# Comparing density, bulk modulus, formation energy and volume per atom across crystals of the Cu3Au type

Here we look at 16 crystals of the Cu3Au type. For each one the table gives density, bulk modulus, formation energy and volume per atom, calculated with r2SCAN using VASP.

| crystal | density (g/cm³) | bulk modulus (GPa) | formation energy (eV/atom) | volume per atom (Å³) |
|---|---|---|---|---|
| AcLa3 | 6.81 | 22.3 | 0.014 | 39.2 |
| La3Mg | 5.40 | 30.1 | −0.045 | 33.9 |
| YSn3 | 7.14 | 63.9 | −0.410 | 25.9 |
| Mg3Bi | 4.90 | 43.5 | −0.111 | 23.9 |
| Mg3Sb | 3.62 | 46.7 | −0.185 | 22.3 |
| YAl3 | 3.70 | 81.5 | −0.448 | 19.1 |
| Cd3Ni | 9.33 | 93.1 | 0.100 | 17.6 |
| Pt3Sn | 17.87 | 223.4 | −0.392 | 16.4 |
| TiAl3 | 3.46 | 115.9 | −0.417 | 15.5 |
| Ru3Sb | 11.69 | 252.7 | 0.313 | 15.1 |
| Pt3Ru | 19.15 | 288.4 | 0.069 | 14.9 |
| VRu3 | 10.89 | 300.8 | −0.094 | 13.5 |
| VRh3 | 11.07 | 279.6 | −0.416 | 13.5 |
| Mn3Si | 6.37 | 63.2 | −0.154 | 12.6 |
| MnNi3 | 8.57 | 189.0 | −0.212 | 11.2 |
| NiCu3 | 9.27 | 178.6 | 0.025 | 11.2 |

Most crystals with a higher bulk modulus have a smaller volume per atom. This is a tendency, not a strict rule. The tendency does not hold everywhere. Take Pt3Sn and Mn3Si. The bulk modulus of Pt3Sn is 223.4 GPa and that of Mn3Si is 63.2 GPa, so Pt3Sn has the higher bulk modulus. Even so, the volume per atom of Pt3Sn is larger than that of Mn3Si, 16.4 Å³ compared with 12.6 Å³.

The same kind of exception appears for Pt3Ru and NiCu3. Although Pt3Ru has the higher bulk modulus of the two (288.4 GPa against 178.6 GPa), its volume per atom of 14.9 Å³ is larger than that of NiCu3, which is 11.2 Å³. A useful pair is YSn3 and Mn3Si. Their bulk modulus is almost equal (63.9 GPa and 63.2 GPa), but the volume per atom is 25.9 Å³ for YSn3 and 12.6 Å³ for Mn3Si. For the volume per atom, a mean of 26.7 Å³ holds for the 3 crystals that contain magnesium, and a mean of 17.4 Å³ for the others.